For 12 point defects in crystals that contain silicon, I calculated the distance to the site's neighbours and density of states near the Fermi level with PBEsol in the unnamed plane-wave code, and the results are in the table below.

<table>
<tr><th>crystal</th><th>crystal structure</th><th>defect</th><th>mean distance to neighbours (Å)</th><th>DOS within 0.4 eV of the Fermi level (states/eV per atom)</th></tr>
<tr><td>Si3Ge4C3</td><td>R3m</td><td>As-doped, cell of 30 atoms</td><td>2.14</td><td>0.2</td></tr>
<tr><td>Co2NiSi6</td><td>P-3m1</td><td>4.17% As</td><td>2.34</td><td>0.2</td></tr>
<tr><td>Si5Ge5Pb2</td><td>P3m1</td><td>Ga-doped, cell of 36 atoms</td><td>2.35</td><td>0.1</td></tr>
<tr><td>Si3Ge2C</td><td>Cm</td><td>12.5% As</td><td>2.39</td><td>0.1</td></tr>
<tr><td>HfNiSi2</td><td>Pmn2_1</td><td>12.5% Pd</td><td>2.51</td><td>0.3</td></tr>
<tr><td>NiSi2</td><td>fluorite</td><td>Re-doped, cell of 48 atoms</td><td>2.55</td><td>0.3</td></tr>
<tr><td>SiGeSn2</td><td>P3m1</td><td>In-doped, cell of 32 atoms</td><td>2.60</td><td>0.2</td></tr>
<tr><td>Cr3Si</td><td>Pm-3n</td><td>8.33% Nb</td><td>2.66</td><td>0.7</td></tr>
<tr><td>PtSi</td><td>Pnma</td><td>25% Ag</td><td>2.72</td><td>0.3</td></tr>
<tr><td>NbWSi3Ge</td><td>Pm</td><td>Sb-doped, cell of 24 atoms</td><td>2.76</td><td>0.3</td></tr>
<tr><td>Nb5Si3</td><td>P6_3/mcm</td><td>Ga-doped, cell of 32 atoms</td><td>2.81</td><td>0.7</td></tr>
<tr><td>LaSi2</td><td>I4_1/amd</td><td>Sr-doped, cell of 30 atoms</td><td>3.22</td><td>0.5</td></tr>
</table>

- Of all the crystals here, Sr-doped LaSi2 has the largest distance to the site's neighbours (3.22 Å) and As-doped Si3Ge4C3 the smallest (2.14 Å).
- Crystals with a larger distance to the site's neighbours mostly have a higher density of states near the Fermi level as well, though not in every case.
- Si3Ge2C with 12.5% As and As-doped Si3Ge4C3 go the other way. The distance to the site's neighbours is 2.39 Å for Si3Ge2C with 12.5% As and 2.14 Å for As-doped Si3Ge4C3, so larger for Si3Ge2C with 12.5% As, but the density of states near the Fermi level of Si3Ge2C with 12.5% As is lower, 0.1 states/eV per atom against 0.2 states/eV per atom.